The table below gives formation energy and net spin moment per atom for 13 crystals of space group Pm, all calculated with PBEsol using VASP.

```
crystal      formation energy (eV/atom)  net moment per atom (μB)
Co6PdIr3                           0.10                       1.1
CoRh                               0.08                       1.0
Co10NiRh5                          0.04                       1.3
Fe7Co4Ni3                          0.02                       1.8
Al2CoCu7                           0.00                       0.1
VMnBi2Br2                         -0.16                       1.1
V2Pd3PtGe2                        -0.32                       0.3
V5Ni4Pt4Ge3                       -0.34                       0.1
MnCo3B4                           -0.46                       0.2
CoRu3Si3Ge                        -0.51                       0.0
Al3CoNiCu                         -0.51                       0.1
ZrHfTiNbO8                        -3.21                       0.1
GdLu4Y3O12                        -3.58                       0.3
```

The largest net spin moment per atom in the table belongs to Fe7Co4Ni3 (1.8 μB), the smallest to CoRu3Si3Ge (0.0 μB). Sorting by net spin moment per atom puts the crystals roughly, but not exactly, in order of rising formation energy. GdLu4Y3O12 does not fit the trend. Compared with Al2CoCu7, its net spin moment per atom is larger (0.3 μB against 0.1 μB), while its formation energy is lower (-3.58 eV/atom against 0.00 eV/atom). Averaged over the 3 crystals that contain germanium, the net spin moment per atom is 0.1 μB, against 0.7 μB for the rest.